**Computed densities of states near the Fermi level for crystals of space group R-3m**

For this sheet I ran r2SCAN calculations in VASP on 8 crystals of space group R-3m. The table gives the resulting densities of states near the Fermi level. I took the crystal structures from earlier relaxations with PBEsol. I obtained the mean atomic mass from the formula of each crystal, not from the calculations.

| crystal | DOS within 0.2 eV of the Fermi level (states/eV per atom) | mean atomic mass (u) |
|---|---|---|
| Ni4CuAgSn2 | 0.493 | 80.5 |
| Zr3Mo2N5 | 0.470 | 53.6 |
| GaInTe2 | 0.413 | 109.9 |
| Al6Ni | 0.369 | 31.5 |
| CoRuSi4 | 0.337 | 45.4 |
| Cu3Ag2 | 0.267 | 81.3 |
| Zn2PF | 0.153 | 45.2 |
| GdYP2 | 0.079 | 77.0 |

Knowing the mean atomic mass of a crystal in this table tells me little about its density of states near the Fermi level. In this table Ni4CuAgSn2 has the highest density of states near the Fermi level, 0.493 states/eV per atom, and GdYP2 the lowest, 0.079 states/eV per atom.